The table lists the calculated volume per atom, band gap and density of 8 crystals that contain oxygen. All values were obtained with PBE in GPAW 26.7.0.

<table>
<tr><th>crystal</th><th>structure</th><th>volume per atom (Å³)</th><th>band gap (eV)</th><th>density (g/cm³)</th></tr>
<tr><td>Y2Si2O7</td><td>Fd-3m</td><td>10.4</td><td>4.986</td><td>5.04</td></tr>
<tr><td>ZrHf3O8</td><td>C2/c</td><td>11.4</td><td>4.406</td><td>9.20</td></tr>
<tr><td>Y2SiGeO7</td><td>Pm</td><td>13.7</td><td>4.118</td><td>4.31</td></tr>
<tr><td>ScAsO4</td><td>I4_1/amd</td><td>12.0</td><td>3.522</td><td>4.25</td></tr>
<tr><td>HfSiO4</td><td>I4_1md</td><td>10.6</td><td>3.168</td><td>7.09</td></tr>
<tr><td>La2HfCoO6</td><td>Fm-3m</td><td>13.2</td><td>0.000</td><td>7.68</td></tr>
<tr><td>Ce2TeO2</td><td>I4/mmm</td><td>21.1</td><td>0.000</td><td>6.92</td></tr>
<tr><td>CaSnSeO2</td><td>Amm2</td><td>18.1</td><td>0.000</td><td>4.96</td></tr>
</table>

Ordering the crystals by band gap shows that the volume per atom is generally smaller where the band gap is larger. Y2SiGeO7 and HfSiO4 depart from this tendency. The band gap of Y2SiGeO7 is larger (4.118 eV against 3.168 eV), but its volume per atom is larger (13.7 Å³ against 10.6 Å³). Splitting the table gives 3 crystals that contain silicon, with a mean volume per atom of 11.6 Å³. The other crystals average 15.2 Å³. In the table, the volume per atom of Ce2TeO2 (21.1 Å³) is the largest, and that of Y2Si2O7 (10.4 Å³) the smallest. Volumes from PBE tend to be slightly above measured values. The densities are correspondingly slightly too low.